**Calculated surface energy and minimum direct gap of films with (101) faces**

For 9 films with (101) faces, the table shows the surface energy and minimum direct gap. These were obtained from LDA calculations in VASP.

```
crystal       crystal structure   film  surface energy (J/m²)  minimum direct gap (eV)
SiO2(101)              P4_12_12  8.0 Å                   1.03                    5.368
YClO(101)                P4/nmm  6.6 Å                   1.05                    4.298
Zn2GeS4(101)              I-42m  4.7 Å                   0.48                    2.839
InTlSe2(101)             I4/mcm  5.1 Å                   0.31                    1.590
Mg4SiGe(101)             P4/mmm  7.2 Å                   0.70                    0.651
TlSe(101)                I4/mcm  7.8 Å                   0.49                    0.716
Bi2SeO2(101)             I4/mmm  7.3 Å                   0.60                    1.776
InTlTe2(101)             I4/mcm  8.1 Å                   0.49                    0.980
GeO2(101)                rutile  7.2 Å                   1.98                    1.187
```

At the top of the range in surface energy stands GeO2(101), with 1.98 J/m². At the bottom stands InTlSe2(101), with 0.31 J/m². No clear link between the surface energy and the minimum direct gap can be seen here. The 4 crystals that contain oxygen have a mean surface energy of 1.17 J/m². For the others, the mean is 0.49 J/m².